**Results for crystals that contain strontium: formation energy, volume per atom and density**

For 10 crystals that contain strontium, the formation energy, volume per atom and density were calculated with PBE+D3, using SIESTA, and the results are collected in the table. Unlike the other columns, the mean atomic mass needs no calculation. It is fixed by the chemical formula.

| crystal | formation energy (eV/atom) | mean atomic mass (u) | volume per atom (Å³) | density (g/cm³) |
|---|---|---|---|---|
| Ba4SrCdO6 (Pmmm) | -2.5660 | 70.4 | 19.131 | 6.114 |
| Ba3Sr2CdO6 (Pmmm) | -2.5585 | 66.3 | 18.727 | 5.879 |
| Ba2Sr3CdO6 (Pmm2) | -2.6493 | 62.2 | 17.802 | 5.798 |
| Sr5CdO6 (Pmmm) | -2.7651 | 53.9 | 16.418 | 5.449 |
| Sr3CdF8 (Pm-3m) | -3.7127 | 43.9 | 15.792 | 4.620 |
| BaSrO4 (P4/mmm) | -2.0355 | 48.2 | 15.723 | 5.086 |
| BaSrO4 (Pmmn) | -2.0599 | 48.2 | 15.616 | 5.121 |
| SrO2 (I4/mmm) | -2.0701 | 39.9 | 14.360 | 4.611 |
| BaSrH3NO6 (P-6) | -1.7020 | 28.2 | 12.312 | 3.799 |
| Sr2H3NO6 (P-62m) | -1.7180 | 24.0 | 11.308 | 3.527 |

In the density column, the top value is found for Ba4SrCdO6 and the bottom value for Sr2H3NO6, 6.114 g/cm³ and 3.527 g/cm³ respectively. The mean atomic mass and the density move mostly in the same direction: a higher mean atomic mass usually goes with a higher density.